## Crystals of three elements: shear modulus, elastic constant C44, bulk modulus and elastic constant C11

Below are 11 crystals of three elements. For each, shear modulus, elastic constant C44, bulk modulus and elastic constant C11 were computed with HSE12s in the unnamed code.

```
crystal   structure  shear modulus (GPa)  C44 (GPa)  bulk modulus (GPa)  C11 (GPa)
ScAgS2      P-42_1m                 35.1       38.7                74.2     115.21
LaZnSi     P6_3/mmc                 62.1       62.7                79.0     178.45
SrIrAs     P6_3/mmc                 35.8       28.9                92.3     199.10
Al3NiAg2     P4/mmm                 40.2       34.6               103.0     182.87
Ti2Pb2O5     P4/mmm                 48.9       24.6               107.3     309.17
Al2NiCu     Heusler                 69.8      114.6               146.7     190.75
Sr2Ti2O5     P4/mmm                 73.4       41.5               152.9     360.60
HfTaGe       I4/mmm                 82.8       92.7               170.8     224.78
Al2NiPt     Heusler                 52.2       98.9               188.3     214.11
TaNbGe       I4/mmm                 63.8       51.0               193.3     226.32
LiCo2Si     Heusler                150.8      158.0               198.2     385.59
```

At the top for bulk modulus stands LiCo2Si, with 198.2 GPa. At the bottom stands ScAgS2, with 74.2 GPa. Sort the rows by bulk modulus, and the elastic constant C11 mostly rises along with it. Compare Al2NiPt with Ti2Pb2O5. The bulk modulus is 188.3 GPa for Al2NiPt and 107.3 GPa for Ti2Pb2O5. The elastic constant C11 is 214.11 GPa and 309.17 GPa. So Al2NiPt has the higher bulk modulus and yet the lower elastic constant C11. TaNbGe and Sr2Ti2O5 are another exception. TaNbGe has the higher bulk modulus, 193.3 GPa against 152.9 GPa. Yet its elastic constant C11 is lower, 226.32 GPa against 360.60 GPa.